Values for band gap, volume per atom, elastic constant C11 and Debye temperature of 21 crystals that contain fluorine come from PBEsol calculations run in Quantum ESPRESSO 7.5.

| crystal | band gap (eV) | volume per atom (Å³) | C11 (GPa) | elastic Debye temperature (K) |
|---|---|---|---|---|
| CsCaF3 (cubic perovskite) | 7.102 | 18.1 | 107.13 | 332 |
| BaF2 (fluorite) | 6.774 | 19.4 | 95.06 | 282 |
| Rb2MgF4 (I4/mmm) | 6.412 | 16.1 | 85.40 | 313 |
| NaScF4 (R-3m) | 6.319 | 12.1 | 130.00 | 462 |
| CsRbSnF6 (P3m1) | 5.519 | 18.1 | 42.79 | 193 |
| SrIF (P4/nmm) | 4.331 | 26.2 | 65.46 | 185 |
| LaOF (R-3m) | 4.260 | 15.6 | 194.69 | 393 |
| SrCdF4 (R-3m) | 4.065 | 14.4 | 122.36 | 327 |
| CaIF (P4/nmm) | 4.053 | 23.8 | 79.22 | 207 |
| CdSnF6 (R-3) | 3.908 | 15.4 | 28.92 | 233 |
| KClF4 (I4/mcm) | 3.459 | 16.8 | 26.88 | 240 |
| PbClF (P4/nmm) | 3.343 | 19.8 | 88.07 | 210 |
| TlAgGeF6 (F-43m) | 2.906 | 16.8 | 66.87 | 157 |
| KCdF3 (cubic perovskite) | 2.889 | 16.9 | 120.98 | 302 |
| LaAgF4 (R-3m) | 2.321 | 16.0 | 123.72 | 242 |
| K3SeF (Pm-3m) | 2.311 | 25.9 | 56.27 | 268 |
| CdPtF6 (R-3) | 2.190 | 13.9 | 43.17 | 215 |
| Ca3PF3 (Pm-3m) | 2.180 | 20.4 | 117.03 | 462 |
| Ag2SiF6 (Fm-3m) | 2.176 | 12.4 | 53.89 | 187 |
| K2PdF6 (Fm-3m) | 2.156 | 15.6 | 33.24 | 221 |
| KPdF3 (cubic perovskite) | 0.000 | 15.1 | 138.25 | 290 |

The Debye temperature and the elastic constant C11 tend to move together: higher Debye temperature, higher elastic constant C11. KClF4 breaks the pattern relative to TlAgGeF6, with a higher Debye temperature (240 K vs 157 K) but a lower elastic constant C11 (26.88 GPa vs 66.87 GPa).